**Shear modulus and Poisson's ratio of crystals that contain tantalum**

The table below lists the shear modulus and Poisson's ratio of 11 crystals that contain tantalum, and every value in it was calculated with MACE-MPA-0 in MACE.

| crystal | structure | shear modulus (GPa) | Poisson's ratio |
|---|---|---|---|
| TaNbSiC | P4/mmm | 103.16 | 0.2916 |
| TaCrMo2N4 | P-6m2 | 158.15 | 0.3129 |
| Ta4NbCr3C4 | Pm | 92.24 | 0.3216 |
| TaW2MoN4 | P-3m1 | 184.42 | 0.3097 |
| Ta2NbRuO8 | Cmmm | 66.33 | 0.3563 |
| Ta3W5 | Pmmm | 114.64 | 0.3407 |
| TaNbCu2O6 | R-3 | 64.78 | 0.3533 |
| Ba2TaRuO6 | Fm-3m | 69.13 | 0.3137 |
| TaVC2 | P4/mmm | 191.32 | 0.2584 |
| TaO | Pm-3m | 93.63 | 0.3203 |
| TaNbVC3 | I4mm | 190.95 | 0.2493 |

The Poisson's ratio and the shear modulus generally move in opposite directions here: where the Poisson's ratio is higher, the shear modulus is usually lower. An exception can be found in Ta3W5 and Ba2TaRuO6. With 0.3407, Ta3W5 has a higher Poisson's ratio than Ba2TaRuO6 with 0.3137, yet its shear modulus (114.64 GPa) is higher than the shear modulus of Ba2TaRuO6 (69.13 GPa). The tendency also fails for TaCrMo2N4 compared with TaNbSiC. Here TaCrMo2N4 is the crystal with the higher Poisson's ratio (0.3129 versus 0.2916), and still its shear modulus is higher, since it comes to 158.15 GPa, whereas TaNbSiC has 103.16 GPa. TaW2MoN4 and Ba2TaRuO6 are close in Poisson's ratio, at 0.3097 and 0.3137, but they differ clearly in shear modulus, which is 184.42 GPa for TaW2MoN4 and 69.13 GPa for Ba2TaRuO6.